## Calculated density, mean nearest-neighbour distance and formation energy for crystals of space group C222

What follows is a table of density, mean nearest-neighbour distance and formation energy for 13 crystals of space group C222, computed with SevenNet-0 in SevenNet.

```
crystal      density (g/cm³)  mean nearest-neighbour distance (Å)  formation energy (eV/atom)
Hf3VSi4Ge4               8.5                                 2.65                       −0.43
ZrHfSi2O8                5.3                                 1.85                       −2.85
TiGe2O6                  2.9                                 1.76                       −2.11
HfSi2O6                  3.5                                 1.66                       −3.01
NiAuSn8                  8.1                                 2.75                       −0.13
HfTiNb2O8                5.6                                 2.01                       −2.86
In6SbAsP4                4.9                                 2.62                       −0.18
Ga2In4As4PN              5.3                                 2.41                       −0.13
Zr2HfSiO8                5.4                                 1.94                       −3.13
HfTi3O8                  5.0                                 1.96                       −3.20
ZrSi2O6                  2.5                                 1.67                       −2.93
TiSi2O6                  2.3                                 1.65                       −2.91
AuPdSn8                  8.1                                 2.84                       −0.18
```

There is a tendency for a higher density to go with a larger mean nearest-neighbour distance. It is a tendency, not a strict rule. Compare Zr2HfSiO8 with In6SbAsP4: the density is 5.4 g/cm³ for Zr2HfSiO8 and 4.9 g/cm³ for In6SbAsP4, so Zr2HfSiO8 has the higher density. Even so, its mean nearest-neighbour distance of 1.94 Å is smaller than the 2.62 Å of In6SbAsP4. If you separate out the 8 crystals that contain oxygen, their mean density is 4.1 g/cm³, compared with 7.0 g/cm³ for the rest. Hf3VSi4Ge4 has the highest density in the table, at 8.5 g/cm³. The lowest density belongs to TiSi2O6, at 2.3 g/cm³. Look at TiSi2O6 2.3 g/cm³, ZrSi2O6 2.5 g/cm³, HfSi2O6 3.5 g/cm³, where just one element goes down the periodic table within its group. The density increases throughout.